Computed band gaps of crystals of space group P-3m1 that contain tellurium

For 8 crystals of space group P-3m1 that contain tellurium, the following table gives the band gaps. These values come from calculations with LDA (VWN), carried out in FLEUR. The structures used here were not relaxed with the same method but had been relaxed beforehand with rVV10. While the other values are calculated, the mean atomic mass simply follows from the chemical formula of each crystal.

```
crystal      band gap (eV)  mean atomic mass (u)
Sc2Ge2Te5             0.70                    97
V2Ge2Te5              0.00                    98
Ga2Ge2Te5             0.00                   103
Y2Ge2Te5              0.85                   107
WTeSe                 0.61                   130
Au2Ge2Te5             0.00                   131
In2GeBi2Te7           0.00                   134
GeBi2Sb2Te7           0.25                   136
```

The mean atomic mass does not appear to follow the band gap in any clear way for these crystals.